### Results for crystals of two elements: density and band gap

Listed below are the density and band gap of 11 crystals of two elements, as calculated with r2SCAN+D3(BJ) using GPAW.

```
crystal              density (g/cm³)  band gap (eV)
AlF3 (ReO3 type)                 3.0            8.6
CaF2 (fluorite)                  3.2            8.1
Li2O (antifluorite)              2.1            5.8
BeI2 (Ibam)                      4.2            4.3
BaS (rock salt)                  4.3            2.5
CuI (P-3m1)                      6.0            2.1
SnS2 (CdI2 type)                 4.4            1.8
GaTe (P-6m2)                     5.4            0.7
CdSe (P6_3/mmc)                  5.9            0.7
CuCl2 (CdI2 type)                3.8            0.0
TiTe3 (P2_1/m)                   6.7            0.0
```

The densities and band gaps in the table are broadly anticorrelated: crystals with a higher density mostly show a smaller band gap. An exception to this trend is CuI: its density is higher than that of CuCl2 (6.0 g/cm³ vs 3.8 g/cm³), yet its band gap is larger (2.1 eV vs 0.0 eV). The density is highest for TiTe3 (6.7 g/cm³) and lowest for Li2O (2.1 g/cm³).